Table 1 gives calculated values of energy above the bulk, mean nearest-neighbour distance and band gap for 15 sheets that contain molybdenum. The calculations used rev-vdW-DF2 and were run in CP2K 2026.2.

```
crystal            form  energy above the bulk (J/m²)  mean nearest-neighbour distance (Å)  band gap (eV)
ReMoSe2S2      2 layers                         0.469                                2.442            0.0
Nb3MoS8        2 layers                         0.472                                2.461            0.0
ReMoS4         3 layers                         0.548                                2.394            0.0
ReW2MoS8   single layer                         0.504                                2.408            0.0
WMoO6          2 layers                         0.398                                1.784            0.3
MoSeS          2 layers                         0.513                                2.462            0.8
MoS2           4 layers                         0.523                                2.413            1.0
WMoSe2S2       2 layers                         0.407                                2.460            1.0
WMoTe3S    single layer                         0.340                                2.593            1.0
MoTe2      single layer                         0.376                                2.753            1.0
WMoSe3S        2 layers                         0.402                                2.479            1.1
MoSe2          2 layers                         0.406                                2.549            1.2
MoO3       single layer                         0.324                                1.777            1.7
W2MoSe3S3  single layer                         0.369                                2.455            1.7
W2MoSe2S4  single layer                         0.386                                2.441            1.7
```

Where the band gap is larger, the energy above the bulk is usually lower. MoS2 runs against this tendency when compared with ReMoSe2S2. Its band gap is larger, with 1.0 eV as opposed to 0.0 eV. Its energy above the bulk, however, is higher, with 0.523 J/m² as opposed to 0.469 J/m². The 3 crystals that contain rhenium have a mean energy above the bulk of 0.507 J/m². The remaining crystals average 0.410 J/m². Across the table, the energy above the bulk is highest for ReMoS4 and lowest for MoO3. The two values are 0.548 J/m² and 0.324 J/m².